Sheets that contain tungsten: computed electron affinity, minimum direct gap and ionisation energy

The table below covers 7 sheets that contain tungsten. Its columns give the electron affinity, minimum direct gap and ionisation energy. None of these values was measured. They come from PBE calculations in CP2K. We did not relax the structures with the same method. That step was done with rev-vdW-DF2.

```
crystal          form  electron affinity (eV)  minimum direct gap (eV)  ionisation energy (eV)
WTe2         2 layers                   2.883                      1.1                     3.9
WSe2         2 layers                   3.524                      1.6                     4.9
WMoTe4   single layer                   3.569                      1.1                     4.7
WS2          4 layers                   4.005                      1.8                     5.2
WO2          3 layers                   5.084                      1.7                     6.2
WBr2O2   single layer                   6.064                      0.8                     6.8
WO2F2        2 layers                   6.800                      3.0                     8.8
```

Compare the ionisation energy with the electron affinity. On the whole, a higher ionisation energy comes with a larger electron affinity. Compare WSe2 with WMoTe4. The ionisation energy is 4.9 eV for WSe2 and 4.7 eV for WMoTe4. By the tendency, you would expect the opposite of what we find: the electron affinity of WSe2 is smaller, 3.524 eV against 3.569 eV. WO2F2 has the highest ionisation energy in the table, at 8.8 eV. WTe2 has the lowest ionisation energy, at 3.9 eV. Among the crystals that contain oxygen, 3 in all, the mean ionisation energy is 7.3 eV. Among the others it is 4.7 eV.